# Calculated volume per atom and maximum zone-centre phonon frequency without LO shift of crystals of two elements

So far, 10 crystals of two elements have been calculated with SevenNet-l3i5 in SevenNet 0.13.0, and their volume per atom and maximum zone-centre phonon frequency without LO shift are listed in the table.

```
crystal           volume per atom (Å³)  max. phonon at Γ, no LO shift (cm⁻¹)
CuBi2 (I4/mcm)                   24.49                                  91.6
Si3Ge (Pm)                       21.18                                 444.3
NbV3 (P4/mmm)                    14.79                                 232.4
GdY5 (Amm2)                      32.94                                 109.4
NiPt (P4/mmm)                    13.40                                 251.2
YRh (CsCl type)                  20.39                                 124.7
TiSe (NiAs type)                 17.26                                 204.1
TaN (WC type)                    10.96                                 502.8
NbAs (I4_1md)                    17.85                                 245.5
Co2Cu (P4/mmm)                   13.97                                 334.0
```

In general, the maximum zone-centre phonon frequency without LO shift is lower where the volume per atom is larger, with some exceptions. Against this trend, Si3Ge has a larger volume per atom than NbV3 (21.18 Å³ and 14.79 Å³), but its maximum zone-centre phonon frequency without LO shift of 444.3 cm⁻¹ is higher than the 232.4 cm⁻¹ of NbV3. Ranked by volume per atom, GdY5 stands at the top with 32.94 Å³ and TaN at the bottom with 10.96 Å³.